For 10 crystals of space group Pm the calculated degree of spin polarisation near the Fermi level, net spin moment per atom and density of states near the Fermi level are given below. The calculations used PBE and were run in FLEUR.

| crystal | degree of spin polarisation (%) | net moment per atom (μB) | DOS within 0.2 eV of the Fermi level (states/eV per atom) |
|---|---|---|---|
| V2NiPt3Si2 | 6.0 | 0.07 | 0.78 |
| Fe3Mo3GeSn | 8.8 | 0.81 | 0.65 |
| MnFe4Pd3Pt2 | 51.6 | 1.75 | 0.70 |
| Co4Si3Ge | 23.1 | 0.14 | 0.51 |
| Hf3MoSi4 | 7.5 | 0.06 | 0.49 |
| MnFe4Ni3Pt2 | 40.1 | 1.71 | 0.70 |
| Fe4CoNi4Pt | 53.0 | 1.53 | 0.77 |
| MnCoNi2B4 | 17.0 | 0.09 | 0.42 |
| Fe3CoB4 | 71.4 | 0.43 | 0.69 |
| CoNi3Ag2Sn2 | 35.6 | 0.22 | 0.79 |

There is a tendency for net spin moment per atom and degree of spin polarisation near the Fermi level to go up together, with some exceptions. Compare MnFe4Ni3Pt2 and Fe3CoB4: net spin moment per atom 1.71 μB and 0.43 μB, degree of spin polarisation near the Fermi level 40.1 % and 71.4 %. Here the crystal with the larger net spin moment per atom has the lower degree of spin polarisation near the Fermi level, against the trend. The highest degree of spin polarisation near the Fermi level in the table belongs to Fe3CoB4 (71.4 %), the lowest to V2NiPt3Si2 (6.0 %).